Calculated densities of states near the Fermi level for crystals of space group P-31m

We used GPAW 26.7.0 with r2SCAN to calculate the densities of states near the Fermi level of 6 crystals of space group P-31m. The table shows what came out. Unlike the other columns, the mean atomic mass is taken from the formula and not from the calculations.

```
crystal	mean atomic mass (u)	DOS within 0.2 eV of the Fermi level (states/eV per atom)
BaRu2O6	48.38	0.6
W2C	126.56	0.5
SrBi2Se6	108.82	0.5
W2Ge	146.77	0.4
W2Si	131.92	0.4
Ag2Au7	177.17	0.2
```

The density of states near the Fermi level ranges from 0.2 states/eV per atom for Ag2Au7 up to 0.6 states/eV per atom for BaRu2O6. Crystals with a higher mean atomic mass mostly have a lower density of states near the Fermi level.